This table gives the density and volume per atom of 10 crystals of space group Pmmm as calculated with SevenNet-l3i5 in SevenNet 0.13.0. Mean atomic masses were worked out from the formulas and do not depend on the method of calculation.

```
crystal,mean atomic mass (u),density (g/cm³),volume per atom (Å³)
CoRu7,95.80,11.639,13.669
Zr3HfSe8,90.33,6.360,23.584
TiAlCoIr,81.50,10.023,13.502
Cd3CS,76.26,5.947,21.293
BaMgZrHfO6,52.73,6.046,14.482
CdCoO2,50.84,7.015,12.034
TaNbO5,50.55,5.873,14.292
Zr2TiVC4,41.16,5.927,11.532
ZrSi2PbO8,40.22,5.961,11.203
Sc3InN4,38.21,5.313,11.944
```

The volume per atom and the mean atomic mass move mostly in the same direction: a larger volume per atom usually goes with a higher mean atomic mass. The volume per atom of Cd3CS is larger than that of CoRu7, 21.293 Å³ compared with 13.669 Å³, and still its mean atomic mass is lower: 76.26 u for Cd3CS, 95.80 u for CoRu7. Likewise, the volume per atom of BaMgZrHfO6 is larger than that of TiAlCoIr, with 14.482 Å³ against 13.502 Å³, while the mean atomic mass of BaMgZrHfO6 is lower, at 52.73 u against 81.50 u. The largest volume per atom in this set belongs to Zr3HfSe8 (23.584 Å³) and the smallest to ZrSi2PbO8 (11.203 Å³).